Films that contain oxygen: work function and net spin moment per atom

The numbers in this table are calculated, not measured: work function and net spin moment per atom for 6 films that contain oxygen, from LDA runs in CP2K 2026.2. The structures used here were relaxed with PBE first.

```
crystal	crystal structure	film	work function (eV)	net moment per atom (μB)
Ti3SO5(110)	–	10 Å, S at the surface	6.026	0.015
MnO(001)	rock salt	11.1 Å	2.830	2.437
Ti3SeO5(110)	–	10 Å, Se at the surface	5.629	0.019
Ni2O3(0001)	R-3c	8.8 Å	5.704	0.369
Ti3Se2O4(001)	–	9 Å, Se at the surface	5.548	0.089
VO2(001)	P4_2/mnm	4.3 Å	5.323	0.111
```

MnO(001) comes out with the largest net spin moment per atom, 2.437 μB. The smallest net spin moment per atom belongs to Ti3SO5(110), at 0.015 μB. On the whole, crystals with a larger work function have a smaller net spin moment per atom, though not every pair follows this. Not every pair follows it. For Ni2O3(0001) the work function is 5.704 eV and for Ti3Se2O4(001) it is 5.548 eV, but the net spin moment per atom of Ni2O3(0001) (0.369 μB) is larger than that of Ti3Se2O4(001) (0.089 μB). Splitting the table: the 3 crystals that contain titanium average 0.041 μB in net spin moment per atom, the rest 0.972 μB.